## Results for point defects in crystals that contain manganese: maximum atomic spin moment and gap between filled and empty levels

We calculated the maximum atomic spin moment and gap between filled and empty levels of 13 point defects in crystals that contain manganese with PBEsol in the unnamed plane-wave code and give the results in the table.

```
crystal   crystal structure                                                                defect  max. spin moment of an atom (μB)  gap between filled and empty levels (eV)
MnNiF4                 Cmmm                                   Mn-on-Ni antisite, cell of 24 atoms                              4.04                                     0.673
MnCdTe2                  Cm                                     Te interstitial, cell of 33 atoms                              4.10                                     0.274
MnCN2                  R-3m                                            As-doped, cell of 32 atoms                              4.16                                     0.251
MnSb2F12                  –                                                       16.7% Sn, sheet                              4.07                                     0.087
MnSeO4                 Cmcm                                   Mn-on-Se antisite, cell of 36 atoms                              3.84                                     0.021
MnGa2Se4                I-4                                                                25% Ge                              4.03                                     0.000
MnAlFe2                Immm  Pb-doped, +0.75% biaxial strain in the (100) plane, cell of 32 atoms                              2.28                                     0.000
MnBi2Se4               C2/m                     Mn-on-Bi antisite (6-fold site), cell of 28 atoms                              4.09                                     0.000
K6MnO4               P6_3mc                             O vacancy (8-fold site), cell of 43 atoms                              3.61                                     0.000
Li2MnN2               P-3m1                                           N vacancy, cell of 44 atoms                              2.45                                     0.000
MgMnTeO6               P312                                     Te interstitial, cell of 28 atoms                              2.22                                     0.000
LiVMnO4                Cmcm                                                               12.5% N                              3.39                                     0.000
MnSi2O5                C2/c                                            Ga-doped, cell of 32 atoms                              3.88                                     0.000
```

No crystal here has a maximum atomic spin moment above that of As-doped MnCN2, which is 4.16 μB, and none has one below that of the Te interstitial in MgMnTeO6, which is 2.22 μB. On the whole, the maximum atomic spin moment rises with the gap between filled and empty levels: where the gap between filled and empty levels is larger, the maximum atomic spin moment tends to be larger too. The Mn-on-Se antisite in MnSeO4 and the Mn-on-Bi antisite in MnBi2Se4 go the other way. Although the gap between filled and empty levels of the Mn-on-Se antisite in MnSeO4 is larger (0.021 eV versus 0.000 eV), its maximum atomic spin moment of 3.84 μB is smaller than the 4.09 μB found for the Mn-on-Bi antisite in MnBi2Se4.